# Point defects in crystals that contain oxygen, calculated maximum gap near the Fermi level and distance to the site's neighbours

The following maximum gap near the Fermi level and distance to the site's neighbours values were obtained from CP2K calculations with PBE+D3(BJ). The set comprised 9 point defects in crystals that contain oxygen.

\begin{tabular}{lrrrr}
\hline
crystal & crystal structure & defect & max. gap near the Fermi level (eV) & mean distance to neighbours (Å) \\
\hline
Mg2SO & P4/mmm & Cl-doped, +0.5\% biaxial strain in the (001) plane, cell of 32 atoms & 2.814 & 2.4696 \\
Na2CaOF2 & P4/mmm & Ag-doped, +1\% biaxial strain in the (001) plane, cell of 24 atoms & 1.562 & 2.3355 \\
BaO2 & I4/mmm & Sr-doped, cell of 24 atoms & 2.346 & 2.7040 \\
MgO & rock salt & 12.5\% F & 3.472 & 2.2244 \\
SnSiO4 & Cmmm & 12.5\% Ga & 1.715 & 2.0029 \\
Al2O3 & R-3c & Ga-doped, cell of 40 atoms & 5.571 & 1.9968 \\
K3GaO3 & C2/m & Rb-doped, cell of 28 atoms & 2.696 & 2.8668 \\
MgGa4CdO8 & F-43m & 25\% Sn & 1.435 & 2.1695 \\
PbO & – & 6.25\% Al, sheet & 2.474 & 1.7899 \\
\hline
\end{tabular}

The upper end of the maximum gap near the Fermi level range was 5.571 eV, for Ga-doped Al2O3. The lower end was 1.435 eV, for MgGa4CdO8 with 25% Sn. The distance to the site's neighbours did not follow the maximum gap near the Fermi level in any evident way.